### Table of computed change in volume per atom and substitution energy for point defects in crystals that contain phosphorus

For 10 point defects in crystals that contain phosphorus, the table reports the change in volume per atom and substitution energy. All entries come from PET-OMat-S calculations that we run in UPET.

| crystal | crystal structure | defect | change in volume (%) | substitution energy (eV) |
|---|---|---|---|---|
| InPt5P | P4/mmm | Al-doped, cell of 28 atoms | -1.3 | -1.101 |
| LiFeP | P4/nmm | Ni-doped, cell of 24 atoms | -0.3 | -0.154 |
| Al2Ga2As3P | Pm | Zn-doped, cell of 32 atoms | -0.1 | 0.348 |
| Al2AsP | R3m | Ga-doped, cell of 32 atoms | 0.0 | 0.309 |
| Cs2TiPS | Pmmm | Si-doped, cell of 25 atoms | 1.0 | 1.418 |
| NiMoP | P-62m | Pt-doped, cell of 27 atoms | 2.1 | 0.785 |
| Ga3InP4 | R3m | Te-doped, cell of 32 atoms | 2.3 | 0.705 |
| AlGa2AsP2 | P3m1 | Sn-doped, cell of 24 atoms | 2.3 | 2.196 |
| Na4HgP2 | R-3m | Sn-doped, cell of 28 atoms | 3.5 | 1.299 |
| Li2PNO2 | Cmc2_1 | Ge-doped, cell of 36 atoms | 3.7 | 3.784 |

The substitution energy and the change in volume per atom follow a common trend: where the substitution energy is higher, the change in volume per atom is usually larger too. Si-doped Cs2TiPS and Te-doped Ga3InP4 illustrate a departure: the substitution energy is 1.418 eV for Si-doped Cs2TiPS and 0.705 eV for Te-doped Ga3InP4, but the change in volume per atom of Si-doped Cs2TiPS (1.0 %) is smaller than that of Te-doped Ga3InP4 (2.3 %). Of all entries, Ge-doped Li2PNO2 shows the highest substitution energy, at 3.784 eV, while Al-doped InPt5P shows the lowest substitution energy, at -1.101 eV. The defects here are neutral. Their energies assume that atoms are exchanged with the pure elements.